**Calculated gap between filled and empty levels, distance to the site's neighbours and change in volume per atom for platinum-doped crystals that contain selenium**

The table below lists gap between filled and empty levels, distance to the site's neighbours and change in volume per atom for 6 platinum-doped crystals that contain selenium. These are calculated values, obtained with r2SCAN+rVV10 using the unnamed code.

| crystal | crystal structure | defect | gap between filled and empty levels (eV) | mean distance to neighbours (Å) | change in volume (%) |
|---|---|---|---|---|---|
| HfSe2 | CdI2 type | Pt-doped, cell of 27 atoms | 0.83 | 2.56 | -0.9 |
| HgSe | P3_221 | Pt-doped, cell of 24 atoms | 0.50 | 2.47 | -3.3 |
| MoSe2 | P6_3/mmc | Pt-doped, cell of 24 atoms | 0.24 | 2.55 | 1.8 |
| Cu2ZnSnSe4 | I-42m | Pt-doped, cell of 32 atoms | 0.00 | 2.43 | -1.9 |
| InSe | R3m | Pt-doped, cell of 28 atoms | 0.00 | 2.49 | -1.1 |
| MgSe | zinc blende | Pt-doped, cell of 54 atoms | 0.00 | 2.53 | -0.3 |

In most cases, a crystal whose change in volume per atom is larger also has a distance to the site's neighbours that is larger. Pt-doped MoSe2 goes against this. Its change in volume per atom is larger than that of Pt-doped HfSe2 (1.8 % against -0.9 %), yet its distance to the site's neighbours is smaller (2.55 Å against 2.56 Å). Pt-doped MoSe2 has the largest change in volume per atom, at 1.8 %, while Pt-doped HgSe has the smallest, at -3.3 %.